Computed minimum direct gaps of selected crystals that contain hafnium

The table lists the minimum direct gaps of 12 crystals that contain hafnium, calculated with HSE06@PBE in GPAW. The crystal structures had been relaxed beforehand with PBEsol. Mean atomic masses are given for reference and were obtained from the formulae, not from the calculations.

| crystal | mean atomic mass (u) | minimum direct gap (eV) |
|---|---|---|
| HfSi3O8 (C2) | 32.6 | 6.9 |
| HfSiGe2O8 (P3) | 40.0 | 6.1 |
| HfSiGeSnO8 (Imm2) | 43.8 | 3.8 |
| HfSiO4 (I4_1/amd) | 45.1 | 7.8 |
| Hf2Ge3O10 (C2/m) | 49.0 | 3.2 |
| HfMoO5 (Pmn2_1) | 50.6 | 2.4 |
| CaHfO3 (cubic perovskite) | 53.3 | 5.9 |
| Sr2ZrHfO6 (Cm) | 54.1 | 5.8 |
| Hf3SiO8 (P2/m) | 57.6 | 4.9 |
| Sr2ZrHfN4 (C2/m) | 62.6 | 1.7 |
| SrHfSe3 (P4mm) | 100.6 | 1.9 |
| HfGeTe4 (Cmc2_1) | 126.9 | 0.7 |

For HfSiO4, a minimum direct gap of 7.8 eV is obtained, the largest in the table. The smallest, 0.7 eV, is obtained for HfGeTe4. The mean atomic mass and the minimum direct gap tend to move in opposite directions, a higher mean atomic mass usually being accompanied by a smaller minimum direct gap. An exception is seen for CaHfO3 and HfSiGeSnO8: CaHfO3 has the higher mean atomic mass of the two (53.3 u against 43.8 u), yet its minimum direct gap is larger (5.9 eV against 3.8 eV). For Sr2ZrHfO6, a higher mean atomic mass is obtained than for Hf2Ge3O10 (54.1 u against 49.0 u). Even so, the minimum direct gap of Sr2ZrHfO6 (5.8 eV) is larger than that of Hf2Ge3O10 (3.2 eV), so this pair runs counter to the tendency as well. The 9 crystals that contain oxygen have a mean minimum direct gap of 5.2 eV, the others one of 1.4 eV.